# Crystals that contain lead: band gaps

Take 6 crystals that contain lead. Their band gaps were worked out with PBE in CP2K, and that is what the table shows. Unlike the other columns, the mean atomic mass follows from the formula alone.

| crystal | structure | band gap (eV) | mean atomic mass (u) |
|---|---|---|---|
| LaNi2PbS6 | Fm-3m | 0.0 | 65.59 |
| HgPdPb4 | I422 | 0.0 | 189.30 |
| SnPbTeSe | Cm | 0.3 | 133.12 |
| SiGePb2C4 | P-42m | 1.3 | 70.39 |
| BaSrZrPbO6 | Pmmm | 1.5 | 61.94 |
| SrTiSnPbO6 | P4/mmm | 1.5 | 55.74 |

Looking across the table, a larger band gap tends to come with a lower mean atomic mass. Compare SnPbTeSe with LaNi2PbS6. The band gap is larger for SnPbTeSe (0.3 eV against 0.0 eV), but the mean atomic mass of SnPbTeSe is higher (133.12 u against 65.59 u).